Calculated ionisation energy, band gap and electron affinity for films with (001) faces that contain germanium

For 8 films with (001) faces that contain germanium, the ionisation energy, band gap and electron affinity were obtained from PBE calculations carried out in CP2K 2026.2, and the results are compiled below.

| crystal | crystal structure | film | ionisation energy (eV) | band gap (eV) | electron affinity (eV) |
|---|---|---|---|---|---|
| SiGe7(001) | C2/m | 8.0 Å, H-capped | 4.10 | 1.01 | 3.087 |
| SiGeO4(001) | P2_1 | 7.1 Å | 7.95 | 2.73 | 5.220 |
| HfGeO4(001) | I4_1/a | 7.8 Å | 7.49 | 3.42 | 4.066 |
| Si3Ge(001) | P2/m | 6.8 Å, H-capped | 4.69 | 1.19 | 3.501 |
| SiGe2Sn(001) | C2/m | 21.3 Å, H-capped | 4.46 | 0.23 | 4.223 |
| SrCaGe(001) | Pnma | 9.2 Å | 2.41 | 0.15 | 2.260 |
| Al2Ge2O7(001) | C2/c | 4.6 Å | 6.59 | 3.28 | 3.307 |
| Ge(001) | diamond | 7.1 Å, H-capped | 5.06 | 1.41 | 3.648 |

A broad positive correlation between ionisation energy and band gap is observed, with a higher ionisation energy mostly going together with a larger band gap. This tendency is not followed by SiGeO4(001) and HfGeO4(001). Although the ionisation energy of SiGeO4(001) is higher (7.95 eV against 7.49 eV), its band gap of 2.73 eV is smaller than the 3.42 eV of HfGeO4(001).